The following 10 crystals of space group P3m1 were calculated with PBE+D3(BJ) in GPAW 26.7.0. The table gives their density and volume per atom. The mean atomic mass is not a calculated result but follows directly from the formula.

```
crystal     density (g/cm³)  mean atomic mass (u)  volume per atom (Å³)
In3Ag7                  9.6                109.95                19.070
ReW3Se7S                9.5                110.22                19.290
WMoTeSe3                8.6                107.38                20.722
WMoSe3S                 7.9                 91.46                19.120
ZrHf4TeSe9              7.4                109.57                24.647
AuSbPBr                 7.0                107.40                25.440
NbTeS                   6.5                 84.19                21.615
VAsH                    5.6                 42.29                12.614
MgSnN2                  5.1                 42.76                14.018
In4SeS3                 4.9                 79.30                26.876
```

The mean atomic mass and the volume per atom show no clear relation in this table. The largest and smallest values of volume per atom are found for In4SeS3 (26.876 Å³) and VAsH (12.614 Å³) respectively.